### Table of distance to the site's neighbours and density of states near the Fermi level for point defects in crystals that contain copper

I calculated the distance to the site's neighbours and density of states near the Fermi level of 9 point defects in crystals that contain copper with PBE, using GPAW, and the values are collected in the table below.

| crystal | crystal structure | defect | mean distance to neighbours (Å) | DOS within 0.4 eV of the Fermi level (states/eV per atom) |
|---|---|---|---|---|
| CaLiCu4 | Cmmm | 25% Zr, +0.5% biaxial strain in the (100) plane | 3.1461 | 0.495 |
| CdCu2 | P6_3/mmc | 25% Ag | 2.9582 | 0.361 |
| Al5CuIr | P-6m2 | 10% Au | 2.9042 | 0.412 |
| ZrCdCu2 | Heusler | Zn-doped, cell of 32 atoms | 2.8063 | 0.371 |
| Cu2BiSb | P-6m2 | 12.5% Cd, −2% biaxial strain in the (0001) plane | 2.7555 | 0.402 |
| ZnCu4 | I4/m | 25% Au | 2.6629 | 0.293 |
| Al2CuRh | P4/mmm | 25% Fe | 2.5307 | 0.366 |
| CuBiTeO | P4/nmm | F-doped, cell of 32 atoms | 2.5257 | 0.162 |
| LiCu2P2 | I4/mmm | 25% S | 2.4252 | 0.213 |

- Where the distance to the site's neighbours is larger, the density of states near the Fermi level is mostly higher as well.
- CdCu2 with 25% Ag and Cu2BiSb with 12.5% Cd don't fit the trend. Although CdCu2 with 25% Ag has the larger distance to the site's neighbours (2.9582 Å versus 2.7555 Å), its density of states near the Fermi level is lower: 0.361 states/eV per atom against 0.402 states/eV per atom.
- Al2CuRh with 25% Fe and F-doped CuBiTeO have nearly the same distance to the site's neighbours (2.5307 Å and 2.5257 Å), but their densities of states near the Fermi level differ clearly: 0.366 states/eV per atom and 0.162 states/eV per atom.
- CaLiCu4 with 25% Zr comes out on top in density of states near the Fermi level at 0.495 states/eV per atom, while F-doped CuBiTeO sits at the bottom with 0.162 states/eV per atom.